The values of band gaps shown here for 9 crystals of space group P3m1 that contain tellurium were obtained from calculations with HSE06, run in the unnamed plane-wave code. All crystals were first relaxed with PBE, and the calculations were then performed on the relaxed structures. The mean atomic mass is not a result of the calculations, but follows directly from the chemical formula.

```
crystal      mean atomic mass (u)  band gap (eV)
ZnHg2Pb3Te6                154.48           0.83
Hg2TeSe                    151.94           0.00
Sn2PbTe2Se                 129.80           0.47
ZnHgTeSe                   118.14           0.18
Cd2TeSe                    107.85           0.98
ZnBe3Hg2Te6                104.93           1.36
MgZnTe2                     86.22           2.15
Zn2TeSe                     84.33           1.38
Mg3TeS2                     44.11           2.11
```

Of all the entries, MgZnTe2 reaches the largest band gap and Hg2TeSe the smallest, with 2.15 eV and 0.00 eV respectively. Crystals with a higher mean atomic mass tend to have a smaller band gap, though not in every case.

The tendency does not hold for ZnHg2Pb3Te6 and ZnHgTeSe. Although the mean atomic mass of ZnHg2Pb3Te6 is higher (154.48 u compared with 118.14 u), its band gap of 0.83 eV is larger than the 0.18 eV of ZnHgTeSe. Averaged over the 5 crystals that contain selenium, the band gap is 0.60 eV, while the remaining crystals average 1.61 eV.